For 14 crystals of space group P1, we calculated the band gaps with mBJ, using VASP. The results are collected in the table below. The geometries used throughout were relaxed beforehand with PBE, a different method from the one used for the properties. The mean atomic mass is not produced by the calculations but is fixed by the formula.

| crystal | band gap (eV) | mean atomic mass (u) |
|---|---|---|
| TaNb3P4 | 0.00 | 72.9 |
| Ga4Ag4TeSeS6 | 1.78 | 69.3 |
| CaZnCd2O4 | 2.47 | 49.3 |
| Zn4SiGe3N8 | 2.89 | 38.7 |
| TaNbSb2O10 | 3.23 | 48.4 |
| Mg4Zr2SiSnN8 | 3.52 | 33.7 |
| HfSiGe2N4O2 | 4.31 | 44.0 |
| Zr3HfO8 | 4.71 | 48.3 |
| SiGe3N4O2 | 4.77 | 33.4 |
| Mg4Si3GeN8 | 4.83 | 22.9 |
| YInSiGeO7 | 5.22 | 37.9 |
| Si2GeSnO8 | 5.25 | 31.3 |
| SiGeC2O8 | 6.82 | 21.1 |
| AlInP6O18 | 7.07 | 23.7 |

As a rule, though not a strict one, the mean atomic mass decreases as the band gap increases. One departure concerns Zr3HfO8 and Zn4SiGe3N8. With 4.71 eV, Zr3HfO8 has a larger band gap than Zn4SiGe3N8 with 2.89 eV, but its mean atomic mass is higher: 48.3 u compared with 38.7 u. The band gap is largest for AlInP6O18 (7.07 eV) and smallest for TaNb3P4 (0.00 eV). The mean band gap is 4.87 eV among the 9 entries that contain oxygen and 2.60 eV among those that do not.